For 15 point defects in crystals that contain palladium we calculated the density of states near the Fermi level, distance to the site's neighbours and change in volume per atom with PBEsol in CP2K. The values are set out in the following table.

```json
[
  {"crystal": "InPd2Sb", "crystal structure": "P4/mmm", "defect": "25% Al", "DOS within 0.4 eV of the Fermi level (states/eV per atom)": 0.360, "mean distance to neighbours (Å)": 2.62, "change in volume (%)": -3.3},
  {"crystal": "Pd", "crystal structure": "fcc", "defect": "12.5% Cu", "DOS within 0.4 eV of the Fermi level (states/eV per atom)": 1.317, "mean distance to neighbours (Å)": 2.73, "change in volume (%)": -2.4},
  {"crystal": "In2Pd3PCl", "crystal structure": "R3m", "defect": "N-doped, cell of 28 atoms", "DOS within 0.4 eV of the Fermi level (states/eV per atom)": 0.413, "mean distance to neighbours (Å)": 2.01, "change in volume (%)": -1.5},
  {"crystal": "CaPd2", "crystal structure": "cubic Laves", "defect": "12.5% Na", "DOS within 0.4 eV of the Fermi level (states/eV per atom)": 0.502, "mean distance to neighbours (Å)": 3.18, "change in volume (%)": -0.6},
  {"crystal": "Pd6SiGe2", "crystal structure": "P-6", "defect": "16.7% Ga", "DOS within 0.4 eV of the Fermi level (states/eV per atom)": 0.255, "mean distance to neighbours (Å)": 2.46, "change in volume (%)": -0.2},
  {"crystal": "PdTe2", "crystal structure": "CdI2 type", "defect": "Pt-doped, cell of 27 atoms", "DOS within 0.4 eV of the Fermi level (states/eV per atom)": 0.451, "mean distance to neighbours (Å)": 2.71, "change in volume (%)": 0.2},
  {"crystal": "Hf2Pd", "crystal structure": "I4/mmm", "defect": "25% Zr", "DOS within 0.4 eV of the Fermi level (states/eV per atom)": 0.650, "mean distance to neighbours (Å)": 3.12, "change in volume (%)": 0.4},
  {"crystal": "NiPdSi", "crystal structure": "P-62m", "defect": "11.1% Ge", "DOS within 0.4 eV of the Fermi level (states/eV per atom)": 0.289, "mean distance to neighbours (Å)": 2.53, "change in volume (%)": 0.9},
  {"crystal": "Pd2Si", "crystal structure": "P-62m", "defect": "16.7% Ga", "DOS within 0.4 eV of the Fermi level (states/eV per atom)": 0.296, "mean distance to neighbours (Å)": 2.53, "change in volume (%)": 1.1},
  {"crystal": "NiPdSiGe", "crystal structure": "Pmm2", "defect": "25% Cu", "DOS within 0.4 eV of the Fermi level (states/eV per atom)": 0.355, "mean distance to neighbours (Å)": 2.66, "change in volume (%)": 1.3},
  {"crystal": "CuPd2Sn", "crystal structure": "P4/mmm", "defect": "25% Pb", "DOS within 0.4 eV of the Fermi level (states/eV per atom)": 0.405, "mean distance to neighbours (Å)": 2.85, "change in volume (%)": 1.5},
  {"crystal": "LaPd2Sb2", "crystal structure": "P4/nmm", "defect": "25% Pb", "DOS within 0.4 eV of the Fermi level (states/eV per atom)": 0.421, "mean distance to neighbours (Å)": 2.74, "change in volume (%)": 1.7},
  {"crystal": "PdPt3Si2Ge2", "crystal structure": "Pm", "defect": "25% As", "DOS within 0.4 eV of the Fermi level (states/eV per atom)": 0.303, "mean distance to neighbours (Å)": 2.62, "change in volume (%)": 2.0},
  {"crystal": "TiPdGe", "crystal structure": "P-62m", "defect": "Sn-doped, cell of 27 atoms", "DOS within 0.4 eV of the Fermi level (states/eV per atom)": 0.658, "mean distance to neighbours (Å)": 2.71, "change in volume (%)": 2.3},
  {"crystal": "Pd2SiGe", "crystal structure": "Pmc2_1", "defect": "25% Bi", "DOS within 0.4 eV of the Fermi level (states/eV per atom)": 0.319, "mean distance to neighbours (Å)": 2.84, "change in volume (%)": 5.6}
]
```

At the top of the range for change in volume per atom is Pd2SiGe with 25% Bi, with 5.6 %. At the bottom is InPd2Sb with 25% Al, with -3.3 %. Comparing change in volume per atom with distance to the site's neighbours across the table shows no obvious pattern. Splitting the table, the 5 crystals that contain germanium give a mean change in volume per atom of 2.2 % and the others -0.2 %.